**Calculated band gap and effective electron mass of crystals that contain sulfur**

We calculated the band gap and effective electron mass for 6 crystals that contain sulfur and collected the results in the table below. The method was PBE+D3(BJ), and the program was VASP. We did not relax the structures in this step. They had already been relaxed with r2SCAN. The mean atomic mass depended only on the formula, so it was not part of the calculated results.

```
crystal,mean atomic mass (u),band gap (eV),electron mass (mₑ)
In4Te5S (Cm),112.9,0.561,0.11
GaInS3 (Cc),56.1,1.393,0.24
InCdS2Br (C2/m),74.3,1.436,0.49
AlGaIn2S6 (P1),51.9,1.548,0.27
AlInS3 (Cc),47.6,1.734,0.31
Ge4Se7S (C2),72.9,1.745,1.21
```

Next we compared the band gap with the effective electron mass. Crystals with a larger band gap mostly had a larger effective electron mass as well, though not in every case. The trend did not hold for every pair. AlGaIn2S6 had the larger band gap (1.548 eV against 1.436 eV), yet its effective electron mass (0.27 mₑ) was smaller than that of InCdS2Br (0.49 mₑ). Looking down the effective electron mass column, we found the largest value for Ge4Se7S (1.21 mₑ) and the smallest for In4Te5S (0.11 mₑ).